### Point defects in crystals that contain hafnium: distance to the site's neighbours and substitution energy

The following table reports calculated distance to the site's neighbours and substitution energy for 14 point defects in crystals that contain hafnium. The calculations were made with r2SCAN+D3(BJ), and VASP was used throughout.

| crystal | crystal structure | defect | mean distance to neighbours (Å) | substitution energy (eV) |
|---|---|---|---|---|
| Hf3SeS5 | P3m1 | P-doped, cell of 36 atoms | 2.52 | 2.872 |
| Hf4Te3Se3S2 | P3m1 | Ta-doped, cell of 36 atoms | 2.72 | 2.141 |
| ZrHfTeSe3 | P3m1 | Sb-doped, cell of 24 atoms | 2.94 | 1.597 |
| Hf2TeSe2S | P3m1 | As-doped, cell of 24 atoms | 2.63 | 1.005 |
| HfSnSe4 | P-3m1 | Te-doped, cell of 24 atoms | 2.88 | 0.906 |
| HfTiTe2Se2 | Pm | As-doped, cell of 24 atoms | 2.57 | 0.899 |
| HfSnS4 | P3m1 | Sc-doped, cell of 24 atoms | 2.56 | 0.863 |
| HfSe2 | CdI2 type | La-doped, cell of 27 atoms | 2.92 | 0.403 |
| HfIN | R-3m | Zr-doped, cell of 24 atoms | 2.18 | 0.039 |
| Hf3Te4S2 | P3m1 | I-doped, cell of 36 atoms | 2.94 | -0.277 |
| ZrHfSe2S2 | P-3m1 | Cl-doped, cell of 24 atoms | 2.65 | -0.405 |
| HfTaSe4 | P-3m1 | S-doped, cell of 24 atoms | 2.51 | -0.564 |
| HfSeS | P-6m2 | Cl-doped, cell of 24 atoms | 2.67 | -0.921 |
| HfPtSe4 | P-3m1 | La-doped, cell of 24 atoms | 2.91 | -2.216 |

The substitution energy of La-doped HfSe2 is 0.403 eV, that of La-doped HfPtSe4 is -2.216 eV, even though the two crystals hardly differ in distance to the site's neighbours (2.92 Å and 2.91 Å). The values of the distance to the site's neighbours and those of the substitution energy vary independently of one another, as far as this table shows. All defects considered are neutral. Their energies are given for atoms exchanged with the pure elements.